## Table of band gap, lattice parameter a and density for crystals of space group P-43m

Listed below are 6 crystals of space group P-43m with their band gap, lattice parameter a and density. All values were calculated with vdW-DF-cx in VASP.

```
crystal	band gap (eV)	a (Å)	density (g/cm³)
NbAg3Se4	1.378	6.080	5.41
NbCu3Se4	1.313	5.603	5.66
NbAu3Se4	0.483	5.990	7.72
MgCu3O4	0.000	4.511	5.05
Sn7C	0.000	6.190	5.90
SnC7	1.336	4.018	5.19
```

When one element is exchanged for heavier members of the same group, as in NbCu3Se4 1.313 eV, NbAg3Se4 1.378 eV, NbAu3Se4 0.483 eV, the band gap does not rise or fall throughout. Within this table, the band gap gives no clear indication of the lattice parameter a. A mean band gap of 1.058 eV is found for the 3 crystals that contain niobium, compared with 0.445 eV for the rest.